# A survey of films with (110) faces by calculated ionisation energy and band gap

Calculations with HSE03 in VASP supply the ionisation energy and band gap of the 8 films with (110) faces gathered in the following table. The crystal structures had been relaxed with PBE before these calculations.

| crystal | crystal structure | film | ionisation energy (eV) | band gap (eV) |
|---|---|---|---|---|
| CsRbClF(110) | P4mm | 9.5 Å | 6.66 | 5.606 |
| Rb2KScH6(110) | Fm-3m | 13.0 Å | 5.23 | 3.721 |
| BN(110) | zinc blende | 9.0 Å | 7.43 | 3.447 |
| AlN(110) | zinc blende | 6.2 Å | 6.45 | 3.412 |
| GePbSe2(110) | P4/mmm | 6.0 Å | 4.71 | 1.395 |
| YScN2(110) | P4/mmm | 4.7 Å | 3.30 | 1.244 |
| Li3As(110) | Fm-3m | 6.5 Å | 4.45 | 1.154 |
| InSb(110) | zinc blende | 18.8 Å | 4.77 | 0.638 |

Between InSb(110) and CsRbClF(110) lies the full spread in band gap, from 0.638 eV to 5.606 eV. Crystals with a larger band gap mostly have a higher ionisation energy as well. An exception appears with YScN2(110) and InSb(110). Although YScN2(110) has the larger band gap (1.244 eV against 0.638 eV), its ionisation energy of 3.30 eV is lower than the 4.77 eV of InSb(110).